For 11 crystals of space group R3m, the minimum direct gap and density listed in the table are results of calculations carried out with SIESTA at the LDA level.

```
crystal      minimum direct gap (eV)  density (g/cm³)
Pb4Te2SeS                       0.47            8.353
Al3In2As3P2                     1.00            4.220
CdPbS2                          1.67            5.653
ZnTe                            1.30            5.756
Zn5TeSe2S2                      0.35            5.120
Sc4GaN5                         2.49            3.970
MoO2                            1.35            6.597
ScAlIn2N4                       1.81            6.758
BiAsTeSe2                       0.29            7.151
Ti2BrN2Cl                       1.13            4.487
WSe2                            1.73            9.676
```

At one end of the range of densities stands WSe2 with 9.676 g/cm³, at the other Sc4GaN5 with 3.970 g/cm³. Knowing the density of a crystal in this set says little about its minimum direct gap, since the two vary without any evident pattern. The 4 crystals that contain selenium have a mean density of 7.575 g/cm³, compared with 5.349 g/cm³ for the remainder. These calculations leave open whether each of the crystals can be made, and several of them have so far existed only on paper.